Band gap, surface energy and electron affinity across films that contain tellurium

This page collects the calculated band gap, surface energy and electron affinity of 13 films that contain tellurium, obtained with PBEsol in Quantum ESPRESSO.

```
crystal	crystal structure	film	band gap (eV)	surface energy (J/m²)	electron affinity (eV)
Sb2Te2Se(010)	C2/m	4.2 Å	1.213	0.2	3.573
Pb6Te3Se2S(010)	C2/m	13.2 Å	0.689	0.4	4.024
CdAg2SiTe4(100)	I-42m	12.5 Å	0.812	0.4	4.608
CdPb4Te4S(11-20)	R3m	8.8 Å	0.946	0.3	3.849
MgZn2CdTe4(010)	Cm	11.0 Å	1.719	0.3	3.610
Zn6Te5Se(100)	C2	6.4 Å	1.535	0.4	3.789
ZnCd3Te4(010)	Cm	11.3 Å	1.569	0.2	3.730
TeSe(100)	C2	22.3 Å	0.251	0.5	4.862
Zn4TeSe2S(11-20)	P3m1	4.0 Å	2.837	0.3	3.100
HgTe(110)	zinc blende	4.6 Å	1.274	0.1	3.706
Zn5Te3Se2(11-20)	R3m	4.2 Å	2.383	0.3	3.123
Zn2TeS(11-20)	R3m	6.1 Å	1.723	0.3	3.789
GaAuTeSe(11-20)	R3m	4.3 Å	1.614	0.1	3.834
```

- TeSe(100) has the largest electron affinity in the table, 4.862 eV, and Zn4TeSe2S(11-20) the smallest electron affinity, 3.100 eV.
- On the whole, the band gap is smaller where the electron affinity is larger.
- Zn2TeS(11-20) and Sb2Te2Se(010) are an exception. With 3.789 eV against 3.573 eV, Zn2TeS(11-20) has the larger electron affinity, yet its band gap of 1.723 eV is larger than the 1.213 eV of Sb2Te2Se(010).
- Averaged over the 6 crystals that contain zinc, the electron affinity is 3.524 eV. For the others it is 4.065 eV.